## Crystals of space group Pmn2_1: density of states near the Fermi level and volume per atom

We calculated the density of states near the Fermi level and volume per atom of 14 crystals of space group Pmn2_1 with PBE, using VASP. The results are shown in the table below. The mean atomic mass is given for reference. It follows from the formula and is not something the calculations produce.

```
crystal,mean atomic mass (u),DOS within 0.2 eV of the Fermi level (states/eV per atom),volume per atom (Å³)
CrFeBAs,48.39,0.8,11.43
LaAlNiSb,86.59,0.7,22.57
InNi2Bi,110.30,0.7,17.89
InCoAgSb,100.85,0.6,20.31
Ti2SiPb,82.75,0.6,18.91
Co2SiGe,54.65,0.5,12.41
TiNiGe2,62.95,0.5,15.08
NiCuAgSn,87.20,0.4,15.50
TiNbN,51.59,0.4,12.92
CoNiGe2,65.72,0.4,13.48
Pt2GePb,167.50,0.4,19.47
AlNi2Sb,66.53,0.4,14.94
AuRhGe2,111.28,0.3,17.10
Pt2SiGe,122.72,0.2,16.12
```

Of all the crystals in the table, LaAlNiSb has the largest volume per atom, at 22.57 Å³, and CrFeBAs has the smallest volume per atom, at 11.43 Å³. Comparing any two crystals in the table, the one with the larger volume per atom will usually have the higher mean atomic mass too. This is a general pattern rather than a rule without exceptions. LaAlNiSb does not follow this pattern. Its volume per atom of 22.57 Å³ is larger than the 16.12 Å³ of Pt2SiGe, yet its mean atomic mass, 86.59 u, is lower than that of Pt2SiGe (122.72 u). On average, the volume per atom is 19.27 Å³ for the 3 crystals that contain antimony and 15.48 Å³ for all the others.